Computed maximum atomic spin moment and maximum gap near the Fermi level of selected point defects in crystals that contain nitrogen

The table lists the maximum atomic spin moment and maximum gap near the Fermi level of 11 point defects in crystals that contain nitrogen, calculated with r2SCAN+D3(BJ) in VASP 6.6.1. Geometries were taken from a prior relaxation with r2SCAN.

```
crystal     crystal structure                                     defect  max. spin moment of an atom (μB)  max. gap near the Fermi level (eV)
Al3P2N                   P3m1                 Ge-doped, cell of 24 atoms                              0.25                                0.31
Sn3N4                   Fd-3m                 In-doped, cell of 28 atoms                              0.11                                0.38
Li4HN                  I4_1/a                  C-doped, cell of 24 atoms                              0.36                                0.65
Si3Ge2SnN8                 C2               Ge vacancy, cell of 27 atoms                              0.57                                1.19
Ge2SiN4                 I-42d               Si vacancy, cell of 27 atoms                              0.56                                1.38
Si5GeN8                  R-3m                  C-doped, cell of 28 atoms                              0.34                                1.47
Si3Sn3N8                   Pm                 Al-doped, cell of 28 atoms                              0.14                                1.82
LiH2N                     I-4  H vacancy (site 2 of 2), cell of 31 atoms                              0.60                                1.86
Al5GaN6                  P31m  N vacancy (site 2 of 3), cell of 35 atoms                              0.20                                2.68
Si3N4                   I-43d               Si vacancy, cell of 27 atoms                              0.52                                3.24
BN                zinc blende                 Hg-doped, cell of 54 atoms                              0.16                                3.62
```

No clear relation between maximum gap near the Fermi level and maximum atomic spin moment is apparent in this table.